# Values of elastic constant C44, density, Debye temperature and Young's modulus for crystals of three elements

For 12 crystals of three elements, the table gives the elastic constant C44, density, Debye temperature and Young's modulus, all calculated in MACE at the MACE-MPA-0 level.

```json
[
  {"crystal": "HfTiC2 (P4/nmm)", "C44 (GPa)": 171, "density (g/cm³)": 9.00, "elastic Debye temperature (K)": 667, "Young's modulus (GPa)": 452.6},
  {"crystal": "Hf5CN4 (I4/m)", "C44 (GPa)": 148, "density (g/cm³)": 13.57, "elastic Debye temperature (K)": 505, "Young's modulus (GPa)": 412.8},
  {"crystal": "Al3Ru4Mo (I4/mmm)", "C44 (GPa)": 128, "density (g/cm³)": 8.62, "elastic Debye temperature (K)": 531, "Young's modulus (GPa)": 329.2},
  {"crystal": "FeNi6Pt (Fm-3m)", "C44 (GPa)": 132, "density (g/cm³)": 10.63, "elastic Debye temperature (K)": 438, "Young's modulus (GPa)": 248.8},
  {"crystal": "ZrCr4N5 (R-3m)", "C44 (GPa)": 103, "density (g/cm³)": 6.49, "elastic Debye temperature (K)": 561, "Young's modulus (GPa)": 215.5},
  {"crystal": "MgPbO3 (R3c)", "C44 (GPa)": 64, "density (g/cm³)": 7.43, "elastic Debye temperature (K)": 420, "Young's modulus (GPa)": 164.2},
  {"crystal": "Sc5Al2N7 (I-4m2)", "C44 (GPa)": 66, "density (g/cm³)": 3.34, "elastic Debye temperature (K)": 533, "Young's modulus (GPa)": 129.6},
  {"crystal": "Zn2In2O5 (P6_3/mmc)", "C44 (GPa)": 45, "density (g/cm³)": 6.01, "elastic Debye temperature (K)": 380, "Young's modulus (GPa)": 119.2},
  {"crystal": "MgPbSe2 (R-3m)", "C44 (GPa)": 34, "density (g/cm³)": 6.35, "elastic Debye temperature (K)": 231, "Young's modulus (GPa)": 68.5},
  {"crystal": "MgCdSe2 (P-3m1)", "C44 (GPa)": 13, "density (g/cm³)": 5.44, "elastic Debye temperature (K)": 223, "Young's modulus (GPa)": 52.3},
  {"crystal": "Mn5CuSe6 (R-3)", "C44 (GPa)": 17, "density (g/cm³)": 5.72, "elastic Debye temperature (K)": 228, "Young's modulus (GPa)": 52.0},
  {"crystal": "Rb3K3Bi2 (P-6m2)", "C44 (GPa)": 4, "density (g/cm³)": 3.30, "elastic Debye temperature (K)": 93, "Young's modulus (GPa)": 9.4}
]
```

In most cases, the crystals with a higher Young's modulus also show a higher density. Sc5Al2N7 and MgPbSe2 go against the trend. With 129.6 GPa against 68.5 GPa, Sc5Al2N7 has the higher Young's modulus, yet its density of 3.34 g/cm³ is lower than the 6.35 g/cm³ of MgPbSe2. The density ranges from 3.30 g/cm³ for Rb3K3Bi2 up to 13.57 g/cm³ for Hf5CN4.